For 15 crystals with the rock-salt structure, the density of states near the Fermi level and lattice parameter a given in the table were obtained from MS2 calculations performed with GPAW. The mean atomic mass given in the table follows from the composition alone and does not depend on the calculations.

| crystal | DOS within 0.2 eV of the Fermi level (states/eV per atom) | a (Å) | mean atomic mass (u) |
|---|---|---|---|
| TiC | 0.1 | 4.33 | 30 |
| YBi | 0.1 | 6.27 | 149 |
| ScSb | 0.2 | 5.84 | 83 |
| LaSb | 0.1 | 6.49 | 130 |
| YP | 0.1 | 5.67 | 60 |
| SnSb | 0.4 | 6.06 | 120 |
| YAs | 0.1 | 5.80 | 82 |
| LaO | 0.5 | 5.12 | 77 |
| YSb | 0.1 | 6.16 | 105 |
| GeAs | 0.3 | 5.33 | 74 |
| GaP | 0.5 | 5.12 | 50 |
| LiO | 1.3 | 4.04 | 11 |
| HfC | 0.1 | 4.62 | 95 |
| HgSe | 0.5 | 5.69 | 140 |
| ZrC | 0.1 | 4.69 | 52 |

Among the crystals in the table, LaSb has the largest lattice parameter a (6.49 Å), whereas LiO has the smallest (4.04 Å). Across the table, the lattice parameter a generally follows the mean atomic mass: where the mean atomic mass is higher, the lattice parameter a is usually larger too. Not all pairs follow the trend. For HfC, the mean atomic mass is higher than for YP (95 u against 60 u), while the lattice parameter a of HfC (4.62 Å) is smaller than that of YP (5.67 Å). The lattice parameter a shows no monotonic trend along the series TiC 4.33 Å, ZrC 4.69 Å, HfC 4.62 Å, where only one element changes, moving down its group.